### Mean nearest-neighbour distance, density and formation energy for a set of crystals that contain platinum

I run optB88-vdW calculations in VASP for 20 crystals that contain platinum, and the table shows the resulting mean nearest-neighbour distance, density and formation energy.

```
crystal,mean nearest-neighbour distance (Å),density (g/cm³),formation energy (eV/atom)
PtB (P6_3/mmc),1.9908,14.857,0.188
NiPtRu2 (P2/m),2.6671,13.843,0.112
Fe2CoPt (P-6m2),2.5199,11.808,0.040
Au5Pt3 (R-3m),2.8652,19.105,0.027
Pd3Pt (P-6m2),2.7650,13.829,0.024
Fe2NiPt (P2/m),2.5934,11.932,-0.055
Zn3Pt (P-6m2),2.6761,10.705,-0.193
ZnPtSn2 (P-3m1),2.7057,9.448,-0.315
PdPtSi (P6_3/mmc),2.5308,12.245,-0.322
HgPt2Te3 (P-3m1),2.7086,10.476,-0.328
CoPd2PtGe4 (Pm),2.4554,9.845,-0.369
Pd2PtRuGe4 (Pm),2.4980,10.029,-0.381
NiPd2PtGe4 (Pm),2.4753,9.694,-0.386
Pd2PtIrGe4 (Pm),2.4996,11.086,-0.411
PdPt3Si3Ge (Pm),2.4540,11.099,-0.532
PdPtSi2 (P2_1/m),2.4473,9.631,-0.533
Al2CoPt (Heusler),2.5840,9.626,-0.777
TiPtSi (half-Heusler),2.5553,8.760,-0.921
HfPtSi (half-Heusler),2.6425,11.738,-0.983
Al3Pt2 (P-3m1),2.5267,9.600,-1.030
```

Al3Pt2 has the lowest formation energy, −1.030 eV/atom, and PtB the highest, 0.188 eV/atom. The density and the formation energy mostly go together. A higher density usually comes with a higher formation energy. HfPtSi and ZnPtSn2 go against this: HfPtSi has the higher density (11.738 g/cm³ against 9.448 g/cm³), yet its formation energy is lower, −0.983 eV/atom against −0.315 eV/atom. The crystals that contain silicon (5 of them) have a mean formation energy of −0.658 eV/atom, the others one of −0.257 eV/atom.